### Crystals of space group R3m and their maximum zone-centre phonon frequency without LO shift and transverse speed of sound

Below you'll find the maximum zone-centre phonon frequency without LO shift and transverse speed of sound of 11 crystals of space group R3m. Everything was calculated in UPET 0.3.1 at the PET-OMAD-S level.

| crystal | max. phonon at Γ, no LO shift (cm⁻¹) | transverse speed of sound (km/s) |
|---|---|---|
| HfTiC | 616 | 2.586 |
| V2Ru3Ge2 | 286 | 3.125 |
| Y2Sc2AlN5 | 648 | 4.906 |
| Ga5SbAs2P2 | 355 | 2.682 |
| ZnCdSeS | 276 | 2.079 |
| NaScTeS | 294 | 2.566 |
| ZrHfRu2Sb2 | 179 | 1.633 |
| Ga8Bi2SbP5 | 351 | 2.248 |
| Al2Ga5As4P3 | 430 | 3.016 |
| AuSbTe2 | 137 | 1.409 |
| Al5SbAs4 | 370 | 2.931 |

Of all the crystals listed, Y2Sc2AlN5 comes out with the highest transverse speed of sound, 4.906 km/s, while AuSbTe2 has the lowest, 1.409 km/s. Roughly speaking, crystals with a higher transverse speed of sound tend to have a higher maximum zone-centre phonon frequency without LO shift too.

V2Ru3Ge2 and HfTiC don't follow the trend. The transverse speed of sound of V2Ru3Ge2 is 3.125 km/s, that of HfTiC 2.586 km/s, yet V2Ru3Ge2 has the lower maximum zone-centre phonon frequency without LO shift: 286 cm⁻¹ against 616 cm⁻¹. If you split off the 3 crystals that contain aluminium, their average transverse speed of sound is 3.618 km/s, compared with 2.291 km/s for the others.